Minimum direct gap and mean nearest-neighbour distance across crystals of space group P3m1

The table collects PBE results from the unnamed code for the minimum direct gap and mean nearest-neighbour distance of 14 crystals of space group P3m1. Unlike the other columns, the mean atomic mass comes directly from the formula rather than from the calculations.

| crystal | minimum direct gap (eV) | mean nearest-neighbour distance (Å) | mean atomic mass (u) |
|---|---|---|---|
| Ca3SiSe | 0.833 | 2.9676 | 45.46 |
| CsAu3SbCl | 0.891 | 2.7795 | 146.84 |
| MgZn2Te3 | 1.220 | 2.6967 | 89.64 |
| Mg3SeS2 | 2.639 | 2.4905 | 36.00 |
| GaAlAs2 | 0.602 | 2.4810 | 61.64 |
| CaZrSeC | 1.097 | 2.2688 | 55.57 |
| LaY2ScO6 | 3.866 | 2.2654 | 45.77 |
| LaY2AlO6 | 3.089 | 2.1951 | 43.97 |
| YGa2N3 | 1.308 | 2.0132 | 45.06 |
| Zn5CdO6 | 0.255 | 2.0085 | 44.61 |
| HfSi3C4 | 1.185 | 1.9322 | 38.85 |
| TiSi5C6 | 1.488 | 1.9084 | 21.70 |
| Y2Al3BN6 | 2.102 | 1.8919 | 29.47 |
| Al2InBN4 | 1.114 | 1.8006 | 29.45 |

- The mean nearest-neighbour distance ranges from 1.8006 Å for Al2InBN4 to 2.9676 Å for Ca3SiSe.
- Crystals with a larger mean nearest-neighbour distance tend to have a higher mean atomic mass as well, although the trend is not strict.
- The tendency does not hold for Mg3SeS2 and YGa2N3. With a mean nearest-neighbour distance of 2.4905 Å, Mg3SeS2 exceeds YGa2N3 (2.0132 Å) in this respect, but its mean atomic mass of 36.00 u is lower than that of YGa2N3, which is 45.06 u.

Whether each of these crystals can actually be made lies outside what these calculations show, and some exist only on paper.